**Density, lattice parameter c, formation energy and volume per atom for a set of crystals of space group P6_3/m**

Table entries give the density, lattice parameter c, formation energy and volume per atom for 15 crystals of space group P6_3/m. These values come from PBE calculations carried out in GPAW.

```
crystal	density (g/cm³)	c (Å)	formation energy (eV/atom)	volume per atom (Å³)
InMo3Te3	7.1	4.60	-0.254	26.2
NaMo3Se3	6.0	4.51	-0.647	21.7
Si3Sb4	4.1	4.36	0.374	32.8
Sb3Te4	6.0	4.30	0.044	34.4
Si3As4	3.6	3.95	0.198	25.6
Ge3P4	3.3	3.90	0.226	24.2
Sb3S4	4.6	3.79	-0.051	25.6
Si3P4	2.3	3.69	0.074	21.9
Nb3Te4	7.1	3.64	-0.481	26.2
Ti3Se4	5.0	3.56	-1.219	21.7
V3Te4	6.7	3.55	-0.300	23.4
Nb3S4	5.0	3.39	-1.174	19.4
Ta3S4	8.2	3.34	-1.017	19.3
Ge3N4	5.1	3.12	0.009	12.9
Si3N4	3.1	2.94	-1.006	10.7
```

- A larger lattice parameter c usually goes together with a larger volume per atom in this table.
- NaMo3Se3 and Nb3Te4 run against this tendency. NaMo3Se3 has the larger lattice parameter c (4.51 Å against 3.64 Å), yet its volume per atom is smaller (21.7 Å³ against 26.2 Å³).
- Averaged over the 3 crystals that contain antimony, the volume per atom is 30.9 Å³. The remaining crystals average 21.1 Å³.